The table below lists the effective electron mass and mean nearest-neighbour distance of 8 crystals that contain tellurium, calculated with LDA in Quantum ESPRESSO.

```
crystal     structure  electron mass (mₑ)  mean nearest-neighbour distance (Å)
WMoTe4          P-6m2                0.41                                 2.71
YInAg2Te4         I-4                0.19                                 2.76
Tl2TeCl6        Fm-3m                0.42                                 2.73
SrZrTeO2       P4/mmm                0.27                                 2.43
LiGa2AgTe4        I-4                0.12                                 2.63
Mo2TeSe3         P3m1                0.50                                 2.54
MgTe         wurtzite                0.17                                 2.76
K2AlInTe4       I-42m                0.28                                 2.87
```

In this table, the effective electron mass and the mean nearest-neighbour distance showed no clear relation to each other. The mean nearest-neighbour distance ranged from 2.43 Å for SrZrTeO2 to 2.87 Å for K2AlInTe4.